### Ionisation energy, electron affinity and minimum direct gap in films that contain indium, calculated values

This table covers 11 films that contain indium. It shows the ionisation energy, electron affinity and minimum direct gap of each. The values were computed with r2SCAN, using GPAW. The geometry of each crystal was first relaxed with PBEsol.

| crystal | crystal structure | film | ionisation energy (eV) | electron affinity (eV) | minimum direct gap (eV) |
|---|---|---|---|---|---|
| Al8In2O15(0001) | – | 11 Å, In at the surface | 4.7 | 2.15 | 2.536 |
| InTlI2(010) | – | 12 Å, Tl at the surface | 4.2 | 2.64 | 1.778 |
| In2SbAs(11-20) | R3m | 4.5 Å | 5.1 | 3.59 | 1.795 |
| Al2GaInP4(010) | Cm | 3.9 Å | 6.0 | 3.67 | 2.523 |
| GaIn2As3(11-20) | P3m1 | 8.4 Å | 5.2 | 3.87 | 1.309 |
| GaIn4P5(100) | Imm2 | 8.2 Å | 5.5 | 3.93 | 1.555 |
| InAs(110) | zinc blende | 8.6 Å | 5.2 | 3.97 | 1.181 |
| GaInAsN(11-20) | P3m1 | 7.5 Å | 5.3 | 4.41 | 0.877 |
| Ga2InP3(010) | Imm2 | 17.7 Å | 5.5 | 4.41 | 1.853 |
| GaInAsP(11-20) | P3m1 | 6.1 Å | 5.5 | 4.49 | 1.441 |
| Ga4InAs2P3(010) | Cm | 5.9 Å | 5.4 | 4.84 | 1.029 |

The minimum direct gap mostly falls as the electron affinity grows. A few crystals may break this pattern. Compare Ga2InP3(010) with GaIn2As3(11-20). The electron affinity is larger for Ga2InP3(010), at 4.41 eV against 3.87 eV. The minimum direct gap of Ga2InP3(010), 1.853 eV, is nevertheless larger than that of GaIn2As3(11-20), 1.309 eV. Among the crystals here, 6 contain arsenic. For these, the minimum direct gap averages 1.272 eV. For all others it averages 2.049 eV. Of all crystals here, Al8In2O15(0001) has the largest minimum direct gap. Its value is 2.536 eV. The smallest minimum direct gap is that of GaInAsN(11-20), at 0.877 eV.